# Selected films with (110) faces: calculated ionisation energy, electron affinity and minimum direct gap

This table contains calculated ionisation energy, electron affinity and minimum direct gap for 11 films with (110) faces. Method: WC. Code: GPAW 26.7.0. The atomic positions and cell shapes come from an earlier relaxation with PBEsol.

```
crystal,crystal structure,film,ionisation energy (eV),electron affinity (eV),minimum direct gap (eV)
NaCl(110),rock salt,9.9 Å,6.197,1.9,4.3
Pb2SeS(110),P4/mmm,12.0 Å,4.406,3.5,0.9
CdS(110),zinc blende,18.6 Å,6.032,4.7,1.3
InCuSe2(110),I-42d,6.1 Å,4.991,4.3,1.0
ZrO2(110),–,"7 Å, Zr at the surface",5.944,2.9,3.1
K2Tl3I5(110),–,"15 Å, K at the surface",4.877,3.2,2.1
BP(110),zinc blende,11.2 Å,5.375,5.2,1.1
SiGe(110),zinc blende,"5.9 Å, H-capped",4.614,3.1,1.5
InP(110),zinc blende,14.5 Å,5.168,4.2,1.0
Li2S(110),antifluorite,4.0 Å,5.194,1.7,3.5
InSb(110),zinc blende,18.4 Å,4.394,4.0,0.4
```

Extremes of ionisation energy: maximum 6.197 eV (NaCl(110)), minimum 4.394 eV (InSb(110)). A larger minimum direct gap mostly goes with a higher ionisation energy in these crystals. Counter to this, K2Tl3I5(110) combines a larger minimum direct gap than BP(110) (2.1 eV against 1.1 eV) with a lower ionisation energy (4.877 eV against 5.375 eV).